The following table gives the elastic constant C13 and bulk modulus for 11 crystals that contain aluminium. The values are results of MACE-MPA-0 calculations run in MACE.

| crystal | structure | C13 (GPa) | bulk modulus (GPa) |
|---|---|---|---|
| ScAl2BiO6 | P-3m1 | 134 | 165 |
| NbAlN2 | R-3m | 126 | 264 |
| Ba2AlSbO6 | P4/mmm | 93 | 133 |
| Hf3V2Al3 | P6_3/mcm | 72 | 127 |
| Al2Co | CdI2 type | 65 | 112 |
| AlGa5N6 | R3 | 60 | 159 |
| AlNO4 | I-4 | 56 | 66 |
| Al4NiHg | R-3m | 55 | 82 |
| AlGa7P6N2 | R3m | 52 | 89 |
| Al4GaAs4P | R3m | 50 | 84 |
| Al2B2Sb2AsP | R3m | 45 | 84 |

The data suggest that elastic constant C13 and bulk modulus are linked, in the sense that a higher bulk modulus is mostly found together with a higher elastic constant C13. Against this tendency, AlNO4 has a higher elastic constant C13 than Al4GaAs4P (56 GPa and 50 GPa) but a lower bulk modulus (66 GPa and 84 GPa). The crystals ScAl2BiO6 and Al2B2Sb2AsP mark the two ends of the range in elastic constant C13, with 134 GPa and 45 GPa, respectively. A comparison of group means shows that the 3 crystals that contain phosphorus average 49 GPa in elastic constant C13, and the others 83 GPa.